**Films that contain titanium: work function and density of states near the Fermi level**

The rows hold 14 films that contain titanium. Their work function and density of states near the Fermi level are calculated values, obtained with LDA in CP2K. PBEsol was used for the relaxation that preceded these calculations.

| crystal | crystal structure | film | work function (eV) | DOS within 0.2 eV of the Fermi level (states/eV per atom) |
|---|---|---|---|---|
| ZrTiC2(010) | Pmmn | 7.2 Å | 4.2 | 0.3 |
| ZrTi2N3(110) | I4/mmm | 6.5 Å | 3.1 | 0.4 |
| TiAlN2(11-20) | P3m1 | 4.7 Å | 3.4 | 0.5 |
| TiO(10-11) | P-62m | 9.5 Å | 3.7 | 0.5 |
| ZrTiSi2(100) | Pmn2_1 | 5.5 Å | 4.1 | 0.6 |
| TiMoN2(10-10) | P-3m1 | 7.4 Å | 4.7 | 0.6 |
| ZrTiSi4(110) | F222 | 8.5 Å | 4.2 | 0.6 |
| Ti4Al2CN(10-10) | P-3m1 | 13.0 Å | 3.7 | 0.7 |
| TiVN2(110) | P4/mmm | 6.2 Å | 3.8 | 0.7 |
| ZrTiS2(110) | P4mm | 9.8 Å | 3.7 | 0.8 |
| TiAl(001) | C2/m | 17.3 Å | 3.9 | 0.8 |
| TiNiSi(010) | Pnma | 3.6 Å | 4.6 | 0.9 |
| TiSe(001) | Pnma | 6.2 Å | 4.2 | 1.0 |
| YTiGe(100) | P4/nmm | 8.0 Å | 3.6 | 1.3 |

At the top for work function stands TiMoN2(10-10), with 4.7 eV. At the bottom stands ZrTi2N3(110), with 3.1 eV. The work function does not follow the density of states near the Fermi level in any clear way. The crystals that contain silicon, 3 of them, have a mean work function of 4.3 eV. For those that do not, it is 3.8 eV.